**Calculated change in volume per atom and distance to the site's neighbours of point defects in crystals that contain germanium**

Below are the calculated change in volume per atom and distance to the site's neighbours of 13 point defects in crystals that contain germanium. All values were obtained with PBE in GPAW 26.7.0.

| crystal | crystal structure | defect | change in volume (%) | mean distance to neighbours (Å) |
|---|---|---|---|---|
| GeTe | R3m | 25% Sb | 5.51 | 3.0832 |
| SiGe4C | P3m1 | Ga-doped, cell of 24 atoms | -0.26 | 2.4146 |
| SiGe | P-3m1 | 4.17% Pb | 1.39 | 2.5894 |
| Si3Ge5 | P3m1 | 20% Al | 0.62 | 2.5218 |
| Si3Ge3N8 | R3 | S-doped, cell of 28 atoms | 4.96 | 2.2556 |
| Ge2TeS | Pm | Li-doped, cell of 32 atoms | -4.16 | 2.4489 |
| Si4Ge3 | Cm | 12.5% P | -0.47 | 2.4047 |
| NiPtGe | I-4m2 | 12.5% Zn | 1.62 | 2.6321 |
| Ge | P6_3/mmc | Mn-doped, cell of 32 atoms | -0.41 | 2.4361 |
| Si5Ge6Sn | Pm | Sb-doped, cell of 24 atoms | 2.78 | 2.6374 |
| Si4GeSnC4 | P3m1 | P-doped, cell of 30 atoms | 4.15 | 2.2680 |
| Si6GeC | P3m1 | In-doped, cell of 32 atoms | 1.22 | 2.5117 |
| SiGe5N8 | R-3m | O-doped, cell of 28 atoms | 1.42 | 2.0476 |

GeTe with 25% Sb shows the largest change in volume per atom, 5.51 %, while Li-doped Ge2TeS shows the smallest change in volume per atom, -4.16 %. In these data, the change in volume per atom gives no clear indication of the distance to the site's neighbours.